# Calculated band gap and effective electron mass of crystals that contain caesium

This table gives calculated band gap and effective electron mass for 11 crystals that contain caesium. The method is PBEsol, and the program is GPAW.

<table>
<tr><th>crystal</th><th>band gap (eV)</th><th>electron mass (mₑ)</th></tr>
<tr><td>CsRb2ScF6 (I4/m)</td><td>6.052</td><td>0.51</td></tr>
<tr><td>Cs2Mg2I3BrCl2 (Pm)</td><td>3.703</td><td>0.30</td></tr>
<tr><td>CsRbMg2I3Br3 (P-6m2)</td><td>3.347</td><td>0.29</td></tr>
<tr><td>Cs2AgBiF6 (Fm-3m)</td><td>2.506</td><td>0.69</td></tr>
<tr><td>CsCdAs3O6 (R3)</td><td>2.491</td><td>0.88</td></tr>
<tr><td>Cs2HgBr4 (P2_1)</td><td>2.396</td><td>0.46</td></tr>
<tr><td>Cs4SnTeS3 (Imm2)</td><td>1.822</td><td>0.64</td></tr>
<tr><td>CsRbSe (P4/mmm)</td><td>1.817</td><td>0.32</td></tr>
<tr><td>Cs2HgTeS (Pmc2_1)</td><td>1.713</td><td>0.46</td></tr>
<tr><td>Cs4HfPbCl12 (R-3m)</td><td>1.691</td><td>0.83</td></tr>
<tr><td>CsRbAu2Te2 (Pmm2)</td><td>0.921</td><td>0.38</td></tr>
</table>

Knowing the band gap of a crystal here says little about its effective electron mass. A mean effective electron mass of 0.35 mₑ holds for the 3 crystals that contain bromine, against 0.59 mₑ for the rest.

With PBEsol, calculated band gaps tend to fall below the measured values.